For 10 crystals that contain cadmium I calculated density of states near the Fermi level and Fermi velocity with PBE. The runs were done in FLEUR MaX-R8.1, and the results are in the table. Before these calculations, all crystal structures were relaxed with PBEsol. The mean atomic mass is not a calculated result. It follows directly from the formula.

```
crystal     structure  DOS within 0.2 eV of the Fermi level (states/eV per atom)  mean Fermi velocity (×10⁵ m/s)  mean atomic mass (u)
Cd2TeSe        P4/mmm                                                       0.30                             4.8                107.85
Ti2CdSi          Pmmm                                                       0.90                             2.4                 59.06
GaCdCu           Pmmm                                                       0.31                            10.4                 81.89
Li2CdPb       Heusler                                                       0.32                            10.6                 83.37
Cd3Cu      Cu3Au type                                                       0.30                            12.1                100.19
CdPd2Pt          C2/m                                                       0.85                             3.3                130.08
CdCo          WC type                                                       1.23                             2.5                 85.67
Mg2Cd    antifluorite                                                       0.48                             9.6                 53.67
CdSnAs2          R-3m                                                       0.55                             7.8                 95.24
Al2Cd       CdI2 type                                                       0.34                            12.2                 55.46
```

In most cases, the crystal with the higher density of states near the Fermi level has the lower Fermi velocity. The tendency breaks for Al2Cd and Cd2TeSe. Although the density of states near the Fermi level of Al2Cd (0.34 states/eV per atom) is higher than that of Cd2TeSe (0.30 states/eV per atom), the Fermi velocity of Al2Cd (12.2 ×10⁵ m/s) is higher than that of Cd2TeSe (4.8 ×10⁵ m/s).